# Exercise: comparing band gap and formation energy across crystals of space group Cm that contain sulfur

Using PBEsol as implemented in Quantum ESPRESSO, the band gap and formation energy were calculated for 9 crystals of space group Cm that contain sulfur. The results are shown below. The mean atomic mass in the table is simply derived from the formula of each crystal.

```
crystal	band gap (eV)	mean atomic mass (u)	formation energy (eV/atom)
Mg6Cd2SeS7	2.209	42	-1.1983
Li3AlGa2S5O	1.579	30	-1.1853
ZnCd7S8	1.058	69	-0.6435
Cd5PbTeSe3S2	0.638	100	-0.4708
Cd6TeSe3S2	0.531	92	-0.5384
Bi4Te3S3	0.478	131	-0.2708
ZnHg3Se2S2	0.000	111	-0.2992
Hf5Se3S	0.000	129	-1.0811
Pt2Se3S	0.000	110	-0.4099
```

On the whole, a higher formation energy goes with a higher mean atomic mass in this table. Check Cd5PbTeSe3S2 and Hf5Se3S for yourself. Cd5PbTeSe3S2 has the higher formation energy (-0.4708 eV/atom, against -1.0811 eV/atom for Hf5Se3S), yet its mean atomic mass (100 u) is lower than that of Hf5Se3S (129 u). Looking down the formation energy column, the largest value belongs to Bi4Te3S3 (-0.2708 eV/atom) and the smallest to Mg6Cd2SeS7 (-1.1983 eV/atom).